The shear modulus, longitudinal speed of sound, transverse speed of sound and mean nearest-neighbour distance shown for the following 17 crystals of space group P2/m that contain nickel were obtained by calculation, with SevenNet-l3i5 as the method and SevenNet as the code.

\begin{tabular}{lrrrr}
\hline
crystal & shear modulus (GPa) & longitudinal speed of sound (km/s) & transverse speed of sound (km/s) & mean nearest-neighbour distance (Å) \\
\hline
Mn2CoNi & 134.1 & 7.027 & 3.871 & 2.448 \\
Co3Ni5 & 103.2 & 6.227 & 3.371 & 2.462 \\
Mn2FeNi & 94.1 & 6.311 & 3.290 & 2.437 \\
Co3Ni4Cu & 88.9 & 6.025 & 3.137 & 2.462 \\
CoNi4Ru3 & 84.0 & 5.891 & 2.852 & 2.527 \\
Fe2NiIr & 81.5 & 5.648 & 2.552 & 2.561 \\
CoNi2Pd & 75.9 & 5.706 & 2.806 & 2.556 \\
Fe2CoNi & 74.1 & 6.184 & 2.965 & 2.506 \\
Co5Ni & 73.7 & 5.104 & 2.861 & 2.467 \\
CoNiRu2 & 70.0 & 5.530 & 2.583 & 2.584 \\
FeNiPt2 & 68.7 & 4.679 & 2.129 & 2.656 \\
FeCo2Ni & 68.0 & 5.359 & 2.807 & 2.499 \\
FeCoNiPd & 66.0 & 5.474 & 2.647 & 2.575 \\
Fe2NiRu & 61.9 & 5.886 & 2.569 & 2.517 \\
Fe3NiSb4 & 41.1 & 4.448 & 2.181 & 2.567 \\
Ni3AuSn4 & 26.2 & 3.850 & 1.675 & 2.584 \\
CoNi2IrSi8 & 24.7 & 5.540 & 2.031 & 2.332 \\
\hline
\end{tabular}

At 2.656 Å, the mean nearest-neighbour distance of FeNiPt2 is the largest in the set. At the other end is CoNi2IrSi8, with 2.332 Å. Crystals with a larger mean nearest-neighbour distance tend to have a lower longitudinal speed of sound. One exception is Fe2CoNi. Its mean nearest-neighbour distance of 2.506 Å is larger than the 2.332 Å of CoNi2IrSi8, but its longitudinal speed of sound, 6.184 km/s, is higher than that of CoNi2IrSi8, 5.540 km/s. Fe2NiIr and Co5Ni also run against the tendency: Fe2NiIr has the larger mean nearest-neighbour distance (2.561 Å against 2.467 Å), yet its longitudinal speed of sound is higher (5.648 km/s against 5.104 km/s). For FeCoNiPd and Ni3AuSn4, the mean nearest-neighbour distance is almost the same (2.575 Å against 2.584 Å), whereas the longitudinal speed of sound differs clearly (5.474 km/s against 3.850 km/s).